### Volume per atom and band gap across crystals that contain zinc

Calculations with r2SCAN-L, run in VASP 6.6.1, supply the volume per atom and band gap of the 15 crystals that contain zinc in the table. The formula alone determines the mean atomic mass, so this column is not a calculated result.

```
crystal            volume per atom (Å³)  band gap (eV)  mean atomic mass (u)
ZnSnAsP (R3m)                      24.1           0.19                  72.5
ZnAlCdAgS4 (I-4)                   21.8           1.86                  55.1
MgZnO2 (P-4m2)                     11.9           2.20                  30.4
ZnO (rock salt)                     9.9           1.09                  40.7
ZnBeO2 (I-42d)                      9.1           2.97                  26.6
ZnBeS2 (I-42d)                     16.8           3.45                  34.6
ZnSnO3 (R-3)                       11.6           1.71                  46.4
ZnGeO3 (R-3)                       10.0           2.57                  37.2
ZnSiO3 (R-3)                        9.1           4.13                  28.3
Y3Mg2Zn (P-3m1)                    25.4           0.00                  63.5
CaZnO2 (P-4m2)                     13.1           1.39                  34.4
HfZn2SnO6 (R3)                     11.6           2.65                  52.4
MgZnGe2As4 (I-4)                   23.8           0.59                  66.8
MgZnO2 (P4/mmm)                     9.6           1.92                  30.4
MgScZn2 (Heusler)                  17.4           0.00                  50.0
```

Replacing one element by the next in its group raises the volume per atom each time: ZnSiO3 9.1 Å³, ZnGeO3 10.0 Å³, ZnSnO3 11.6 Å³. Crystals with a higher mean atomic mass tend to have a larger volume per atom as well.

ZnO and MgZnO2 (P-4m2) run against this trend: ZnO has the higher mean atomic mass (40.7 u against 30.4 u), yet its volume per atom is smaller, 9.9 Å³ against 11.9 Å³. The 9 crystals that contain oxygen have a mean volume per atom of 10.7 Å³, the others one of 21.6 Å³.